### Results for crystals that contain silicon: effective electron mass and band gap

Calculated effective electron mass and band gap are given for 8 crystals that contain silicon. The calculations used LAK and were run in VASP 6.6.1. Geometry relaxation had been carried out with HSE06 and was not repeated here. The mean atomic mass requires no calculation beyond the formula of each crystal.

| crystal | electron mass (mₑ) | band gap (eV) | mean atomic mass (u) |
|---|---|---|---|
| HfCd4SiO8 (P2/m) | 0.26 | 1.940 | 56 |
| Cd4SiSnO8 (P2/m) | 0.21 | 1.466 | 52 |
| Cd4SiGeO8 (P2/m) | 0.22 | 1.666 | 48 |
| MgSiP2 (I-42d) | 0.37 | 1.996 | 29 |
| Si5SnN8 (Pm) | 0.52 | 3.989 | 27 |
| TiSiO4 (P6_3mc) | 2.99 | 4.838 | 23 |
| Si2N2O (Cmc2_1) | 0.48 | 5.591 | 20 |
| SiO2 (I-42d) | 0.56 | 6.013 | 20 |

Crystals with a larger effective electron mass tend to have a larger band gap as well, though not in every case. A counterexample is Si5SnN8 against Si2N2O: its effective electron mass is larger (0.52 mₑ against 0.48 mₑ), but its band gap of 3.989 eV is smaller than the 5.591 eV of Si2N2O. In this table the effective electron mass is largest for TiSiO4 and smallest for Cd4SiSnO8, with values of 2.99 mₑ and 0.21 mₑ.